## Computed degree of spin polarisation near the Fermi level and maximum atomic spin moment of crystals of four elements

I calculated the degree of spin polarisation near the Fermi level and maximum atomic spin moment of 6 crystals of four elements with r2SCAN, using VASP, and collected the results in the following table. For the geometry, structures that had previously been relaxed with PBE were used. No calculation was needed for the mean atomic mass, as it was obtained from the formula of each crystal.

| crystal | mean atomic mass (u) | degree of spin polarisation (%) | max. spin moment of an atom (μB) |
|---|---|---|---|
| MnFe3Pd2Pt2 (P4mm) | 103.2 | 55.0 | 4.006 |
| MnFe4Pd3Pt2 (Pm) | 98.8 | 57.5 | 3.995 |
| VIn2CS (P-6m2) | 64.9 | 50.1 | 1.237 |
| SrRu2PbO6 (Imm2) | 59.3 | 93.4 | 1.440 |
| Ba2NbRuO6 (Fm-3m) | 56.5 | 99.9 | 0.813 |
| FeRuSb2O6 (C2/m) | 49.6 | 82.8 | 3.878 |

The degree of spin polarisation near the Fermi level ranged from 50.1 % for VIn2CS to 99.9 % for Ba2NbRuO6. When the crystals were compared, those with a higher degree of spin polarisation near the Fermi level mostly had a lower mean atomic mass. An exception to this was MnFe3Pd2Pt2: its degree of spin polarisation near the Fermi level (55.0 %) was higher than that of VIn2CS (50.1 %), but its mean atomic mass (103.2 u) was higher than that of VIn2CS (64.9 u). The 3 crystals that contain oxygen had a mean degree of spin polarisation near the Fermi level of 92.0 %, while the mean for the remaining crystals was 54.2 %.